Ionisation energy, minimum direct gap and mean nearest-neighbour distance for a set of films that contain aluminium

The ionisation energy, minimum direct gap and mean nearest-neighbour distance shown below were computed for 16 films that contain aluminium using r2SCAN in VASP 6.6.1.

```
crystal          crystal structure    film  ionisation energy (eV)  minimum direct gap (eV)  mean nearest-neighbour distance (Å)
Sc2AlN3(001)                  C2/m   5.9 Å                     3.4                    1.999                                 1.95
MgAl2C2(10-11)               P-3m1  10.5 Å                     3.7                    2.072                                 2.07
AlGa4Sb5(100)                 Imm2   6.6 Å                     4.9                    0.462                                 2.65
AlN(001)                 rock salt   4.0 Å                     5.1                    3.567                                 2.02
AlSb(11-20)               wurtzite  13.0 Å                     5.1                    1.516                                 2.65
AlBN2(010)                      Cm   6.7 Å                     5.2                    2.490                                 1.54
Al2BAsP2(100)                 Imm2   5.5 Å                     5.6                    0.631                                 2.11
Al5SbAs3P(010)                  Cm   8.1 Å                     5.6                    1.507                                 2.42
AlCdAsSe(11-20)                R3m   6.2 Å                     5.6                    1.420                                 2.45
InAlN2(010)                 Pna2_1  13.3 Å                     5.7                    1.699                                 1.92
Al4As3P(010)                    Cm   9.9 Å                     5.8                    2.186                                 2.39
Al2PN(010)                      Cm  10.4 Å                     5.9                    3.038                                 1.97
Al5AsP4(100)                  Imm2   7.8 Å                     6.0                    1.809                                 2.34
AlGa2InP4(010)                  Cm   3.9 Å                     6.0                    2.413                                 2.31
Al4GeO8(001)                  C2/m  22.8 Å                     6.9                    2.824                                 1.79
TaAlO4(001)                   P2/c   7.3 Å                     6.9                    3.434                                 1.86
```

The mean nearest-neighbour distance and the minimum direct gap broadly move in opposite directions: where the mean nearest-neighbour distance is larger, the minimum direct gap is usually smaller. Among the departures from this tendency is AlGa2InP4(010). Its mean nearest-neighbour distance of 2.31 Å exceeds the 1.92 Å of InAlN2(010), whereas its minimum direct gap (2.413 eV) is larger than the 1.699 eV found for InAlN2(010). The minimum direct gap ranges from 0.462 eV for AlGa4Sb5(100) to 3.567 eV for AlN(001).